Calculated defect formation energy and maximum shift of a host atom for a set of molybdenum vacancies

This table gives calculated values of the defect formation energy and maximum shift of a host atom for 14 molybdenum vacancies. The calculations used PET-MAD-S 1.6 and were carried out in UPET 0.3.1.

\begin{tabular}{lrrrr}
\hline
crystal & crystal structure & defect & defect formation energy (eV) & max. shift of a host atom (Å) \\
\hline
WMoS4 & – & Mo vacancy, sheet, cell of 35 atoms & 5.9 & 0.1 \\
TiMo2SiC4 & P3m1 & Mo vacancy (site 3 of 4), cell of 47 atoms & 3.1 & 0.2 \\
HfMoPb2S4 & P-6m2 & Mo vacancy, cell of 31 atoms & 2.9 & 0.6 \\
MoS3 & Imma & Mo vacancy, cell of 31 atoms & 2.8 & 0.3 \\
WMoSi4 & P2 & Mo vacancy (site 2 of 2), cell of 35 atoms & 2.7 & 0.1 \\
Ti2NbMoN4 & P-3m1 & Mo vacancy, cell of 31 atoms & 2.6 & 0.2 \\
Al2Mo3C & P4\_132 & Mo vacancy, cell of 23 atoms & 2.0 & 0.2 \\
NbMoCN & P3m1 & Mo vacancy, cell of 35 atoms & 1.6 & 0.1 \\
Ta2Mo2CN3 & P3m1 & Mo vacancy (site 1 of 2), cell of 31 atoms & 1.0 & 0.2 \\
BaMoO3 & cubic perovskite & Mo vacancy, cell of 34 atoms & 0.6 & 0.2 \\
TaMo7N8 & P3m1 & Mo vacancy (site 3 of 3), cell of 31 atoms & 0.5 & 0.2 \\
MoN & P6\_3/mmc & Mo vacancy (site 2 of 2), −1\% biaxial strain in the (0001) plane, cell of 31 atoms & -0.1 & 0.1 \\
RuMoN2 & P6\_3/mmc & Mo vacancy, cell of 31 atoms & -0.3 & 0.4 \\
W3Mo2N5 & Cm & Mo vacancy (site 1 of 2), cell of 29 atoms & -1.6 & 0.1 \\
\hline
\end{tabular}

No evident connection between the defect formation energy and the maximum shift of a host atom can be discerned in these data.

The defect energies apply to neutral defects and are referenced to atoms exchanged with the pure elements.